### Band gap and mean nearest-neighbour distance of crystals of three elements, calculated values

For 18 crystals of three elements, the band gap and mean nearest-neighbour distance given below were calculated at the r2SCAN+D3(BJ) level using VASP 6.6.1. The values of mean atomic mass derive from the composition, not from the calculations.

| crystal | band gap (eV) | mean nearest-neighbour distance (Å) | mean atomic mass (u) |
|---|---|---|---|
| MgSiN2 (Pna2_1) | 4.908 | 1.816 | 20 |
| MgAl2O4 (spinel) | 6.320 | 1.914 | 20 |
| CaSnO3 (cubic perovskite) | 2.650 | 2.171 | 41 |
| ScInS3 (P3m1) | 1.847 | 2.462 | 51 |
| ZrSn3S8 (Cm) | 0.580 | 2.561 | 59 |
| AgGaS2 (R3m) | 1.044 | 2.421 | 60 |
| MgTiSe3 (P4mm) | 0.930 | 2.437 | 62 |
| Sn4SeS7 (P3m1) | 0.968 | 2.583 | 65 |
| Sn2SeS3 (Pm) | 1.351 | 2.593 | 69 |
| La2Mg5Cd3 (C222) | 0.000 | 2.953 | 74 |
| Ti2PTe2 (R-3m) | 0.000 | 2.591 | 76 |
| GaTeCl (Pnnm) | 2.559 | 2.335 | 78 |
| Ti2Te3Se (P2_1/m) | 0.000 | 2.688 | 93 |
| NbPtSe4 (P2/m) | 0.000 | 2.545 | 101 |
| Hf4TiSe10 (C2/m) | 0.336 | 2.626 | 103 |
| Hf3TeSe5 (P3m1) | 0.000 | 2.685 | 118 |
| Ga2CdPb2 (Cmmm) | 0.000 | 2.877 | 133 |
| Bi2TeSe2 (R-3m) | 0.994 | 2.942 | 141 |

Among the crystals listed, La2Mg5Cd3 has the largest mean nearest-neighbour distance (2.953 Å) and MgSiN2 the smallest (1.816 Å). The table shows a tendency for mean atomic mass and mean nearest-neighbour distance to increase together: where the mean atomic mass is higher, the mean nearest-neighbour distance is mostly larger. The tendency does not hold for GaTeCl and ZrSn3S8. Although GaTeCl has a higher mean atomic mass (78 u, against 59 u for ZrSn3S8), its mean nearest-neighbour distance of 2.335 Å is smaller than the 2.561 Å of ZrSn3S8. Hf4TiSe10 and La2Mg5Cd3 also do not follow the trend. The mean atomic mass is higher for Hf4TiSe10 (103 u) than for La2Mg5Cd3 (74 u), while the mean nearest-neighbour distance of Hf4TiSe10 (2.626 Å) is smaller than that of La2Mg5Cd3 (2.953 Å).